For a first look at crystals of space group Pm, the table shows the formation energies of 15 of them, as calculated with LDA in GPAW. The mean atomic mass only depends on which atoms are in the formula, so it is not part of the calculated results.

| crystal | mean atomic mass (u) | formation energy (eV/atom) |
|---|---|---|
| AlIn5Sb6 | 110.97 | −0.0949 |
| AlGa5Sb6 | 92.18 | −0.1350 |
| GaIn7As8 | 92.05 | −0.2175 |
| FeCoPt2B4 | 68.52 | −0.2511 |
| AlGa4In3As8 | 78.11 | −0.2805 |
| Ni2PdRuGe4 | 76.92 | −0.3856 |
| Cd4TeSe2S | 95.91 | −0.5180 |
| Zr4Bi5P3 | 125.23 | −0.5582 |
| Ni3PdPt4Si8 | 80.47 | −0.6596 |
| HfTi3Si4 | 54.30 | −0.8546 |
| ZrTi3Si4 | 43.40 | −0.8730 |
| Zr4As5P3 | 69.37 | −0.9962 |
| Mg3Zn5S8 | 41.02 | −1.1214 |
| BaSrTe2O6 | 57.61 | −2.2392 |
| TaNbO5 | 50.55 | −3.1066 |

There is a tendency here: a higher formation energy usually goes along with a higher mean atomic mass. Here is one case that does not fit: the formation energy is −0.2175 eV/atom for GaIn7As8 and −0.5582 eV/atom for Zr4Bi5P3, while the mean atomic mass is 92.05 u for GaIn7As8 and 125.23 u for Zr4Bi5P3, so GaIn7As8 has the lower mean atomic mass of the two. Of all the crystals in the table, AlIn5Sb6 has the highest formation energy, −0.0949 eV/atom, and TaNbO5 has the lowest, −3.1066 eV/atom. The crystals that contain aluminium, 3 in all, have a mean formation energy of −0.1701 eV/atom, while the other crystals have a mean of −0.9818 eV/atom.